A table of distance to the site's neighbours, density of states near the Fermi level and change in volume per atom for point defects in crystals that contain nitrogen

Here we look at 10 point defects in crystals that contain nitrogen. For each one, the table gives the distance to the site's neighbours, density of states near the Fermi level and change in volume per atom as calculated with r2SCAN using the unnamed code.

| crystal | crystal structure | defect | mean distance to neighbours (Å) | DOS within 0.4 eV of the Fermi level (states/eV per atom) | change in volume (%) |
|---|---|---|---|---|---|
| In6PN5 | P3m1 | Zn-doped, cell of 48 atoms | 2.10 | 0.1 | -1.009 |
| Ti2N | I4_1/amd | 25% V | 2.00 | 0.5 | -3.760 |
| NbN | WC type | 3.7% C, −0.5% biaxial strain in the (0001) plane | 2.23 | 0.1 | -0.035 |
| Ti7C3N4 | R3m | 4.76% Zr | 2.22 | 0.3 | 1.466 |
| AlIn2AsN2 | Pm | 25% Se | 2.59 | 0.2 | 15.018 |
| TaNbN2 | P-6m2 | V-doped, cell of 36 atoms | 2.18 | 0.2 | -0.957 |
| MoN | P6_3mc | 4.17% Ir | 2.23 | 0.3 | 0.306 |
| ZrHfN | Pmn2_1 | Ta-doped, cell of 24 atoms | 2.20 | 0.4 | -1.373 |
| HfTi2N3 | P2/m | 16.7% C | 2.19 | 0.4 | 1.157 |
| Ti2CN | Pmmn | 6.25% Pb | 2.26 | 0.3 | 3.595 |

The largest change in volume per atom belongs to AlIn2AsN2 with 25% Se, at 15.018 %. At the other end sits Ti2N with 25% V, whose change in volume per atom of -3.760 % is the smallest in the table. As a general pattern, the distance to the site's neighbours tends to be larger where the change in volume per atom is larger. Some crystals may not follow it. Looking closely, V-doped TaNbN2 and Ta-doped ZrHfN do not fit the pattern. The change in volume per atom is -0.957 % for V-doped TaNbN2 and -1.373 % for Ta-doped ZrHfN, while the distance to the site's neighbours is 2.18 Å for V-doped TaNbN2 and 2.20 Å for Ta-doped ZrHfN, so the distance to the site's neighbours of V-doped TaNbN2 is smaller.